# Ionisation energy and band gap of sheets that contain bismuth

Below are 13 sheets that contain bismuth. For each one the table gives the ionisation energy and band gap, as calculated with PBE+D3(BJ) in GPAW.

| crystal | form | ionisation energy (eV) | band gap (eV) |
|---|---|---|---|
| LiBiCl4 | single layer | 7.44 | 2.9 |
| Bi4BrCl3O4 | 2 layers | 7.30 | 2.5 |
| BiSbI6 | 3 layers | 6.12 | 2.2 |
| BiAsN2F2 | single layer | 6.03 | 2.3 |
| BiSbS2I2 | 2 layers | 5.95 | 1.6 |
| Ta2GaBiSe8 | single layer | 5.60 | 0.4 |
| NbBiSe2S2 | single layer | 5.53 | 0.3 |
| Bi4Te4SeS | single layer | 5.38 | 0.9 |
| ScBi2SbTe4Se2 | 2 layers | 5.20 | 0.7 |
| BiAsTe2Se | single layer | 5.08 | 0.8 |
| Bi2Te2S | 3 layers | 5.01 | 0.4 |
| Bi4Sb2Te9 | 2 layers | 4.86 | 0.5 |
| Bi2Sb4Te6Se3 | 2 layers | 4.84 | 0.4 |

At the top end of the ionisation energy range sits LiBiCl4 with 7.44 eV, and at the bottom end sits Bi2Sb4Te6Se3 with 4.84 eV. In most cases, the crystals with a larger band gap also show a higher ionisation energy. Counterexample: BiAsTe2Se, band gap 0.8 eV, ionisation energy 5.08 eV, against Ta2GaBiSe8, band gap 0.4 eV, ionisation energy 5.60 eV. The band gap is larger for BiAsTe2Se, the ionisation energy lower. Bi4Sb2Te9 also breaks the pattern relative to NbBiSe2S2. With 0.5 eV, its band gap is larger than the 0.3 eV of NbBiSe2S2, while its ionisation energy is lower, at 4.86 eV compared with 5.53 eV. A mean ionisation energy of 5.06 eV applies to the 6 crystals that contain tellurium, against 6.28 eV for all other entries.